**Comparing maximum zone-centre phonon frequency without LO shift, mean nearest-neighbour distance and minimum optical phonon frequency across crystals of space group Fm-3m**

I calculated the maximum zone-centre phonon frequency without LO shift, mean nearest-neighbour distance and minimum optical phonon frequency of 9 crystals of space group Fm-3m with PBE. The program used was VASP 6.6.1. The results are collected in the table. The mean atomic mass depends only on the chemical formula. It is therefore not a calculated property.

```
crystal	mean atomic mass (u)	max. phonon at Γ, no LO shift (cm⁻¹)	mean nearest-neighbour distance (Å)	min. optical phonon at Γ (cm⁻¹)
Mg7Ta	43.89	304	3.1003	90
Ba2ZnSO6	46.81	606	2.0067	-72
Cs2NaInF6	51.76	448	2.3701	68
Ba2ZnSeO6	51.50	581	2.1019	102
YTl2AuCl6	90.73	291	2.8671	-64
Sr2ZnWO6	52.05	833	2.1299	-139
Cs2LiInBr6	86.70	182	2.9749	20
Ni3Sb	74.46	220	2.5691	156
WMoO6	46.97	1010	1.9068	-575
```

Of all crystals in the table, Mg7Ta has the largest mean nearest-neighbour distance, at 3.1003 Å. WMoO6 has the smallest mean nearest-neighbour distance, at 1.9068 Å. The columns for mean nearest-neighbour distance and maximum zone-centre phonon frequency without LO shift show a trend. The maximum zone-centre phonon frequency without LO shift mostly decreases as the mean nearest-neighbour distance increases. Comparing Mg7Ta and Ni3Sb shows an exception. The mean nearest-neighbour distance is larger for Mg7Ta (3.1003 Å) than for Ni3Sb (2.5691 Å). The maximum zone-centre phonon frequency without LO shift, however, is higher for Mg7Ta (304 cm⁻¹) than for Ni3Sb (220 cm⁻¹). The phonon frequencies are collected in the table. A frequency below zero in the table is really an imaginary frequency. It tells us that this form of the structure is not stable.